Below you will find 20 crystals of space group C2/m. Their Poisson's ratio and shear modulus were computed with PET-MAD-S 1.6 in UPET 0.3.1.

<table>
<tr><th>crystal</th><th>Poisson's ratio</th><th>shear modulus (GPa)</th></tr>
<tr><td>SrTl2PbI6</td><td>0.32</td><td>6.56</td></tr>
<tr><td>ZrIn2F6</td><td>0.28</td><td>6.88</td></tr>
<tr><td>SnBiSbTe4</td><td>0.36</td><td>12.28</td></tr>
<tr><td>CaAu2Sn2</td><td>0.39</td><td>16.53</td></tr>
<tr><td>Pb6TeSe2S3</td><td>0.25</td><td>22.21</td></tr>
<tr><td>SnPbTeS</td><td>0.27</td><td>24.30</td></tr>
<tr><td>Mg5AlIn</td><td>0.27</td><td>24.46</td></tr>
<tr><td>BaSrGa8</td><td>0.25</td><td>29.60</td></tr>
<tr><td>Sc8TeSe7</td><td>0.26</td><td>48.06</td></tr>
<tr><td>Al2CuRh</td><td>0.33</td><td>51.86</td></tr>
<tr><td>Nb2Mo3</td><td>0.31</td><td>67.88</td></tr>
<tr><td>YScInN3</td><td>0.23</td><td>112.27</td></tr>
<tr><td>HfTa3C2</td><td>0.27</td><td>118.82</td></tr>
<tr><td>Hf2Ti3NbN6</td><td>0.26</td><td>135.25</td></tr>
<tr><td>Ca3ZrHf2N6</td><td>0.19</td><td>135.71</td></tr>
<tr><td>ZrTa6C7</td><td>0.26</td><td>146.75</td></tr>
<tr><td>HfNb2MoC4</td><td>0.26</td><td>157.66</td></tr>
<tr><td>Zr4TiC5</td><td>0.20</td><td>159.26</td></tr>
<tr><td>ScAl4InN6</td><td>0.22</td><td>164.29</td></tr>
<tr><td>HfMo2N3</td><td>0.25</td><td>167.76</td></tr>
</table>

The Poisson's ratio ranges from 0.19 for Ca3ZrHf2N6 up to 0.39 for CaAu2Sn2. On the whole, a higher shear modulus goes with a lower Poisson's ratio in this table. Expect some exceptions.

Compare HfTa3C2 with Pb6TeSe2S3: HfTa3C2 has a higher shear modulus (118.82 GPa versus 22.21 GPa), and still its Poisson's ratio of 0.27 is higher than the 0.25 of Pb6TeSe2S3. Averaged over the 3 crystals that contain tin, the Poisson's ratio is 0.34, compared with 0.26 for the rest.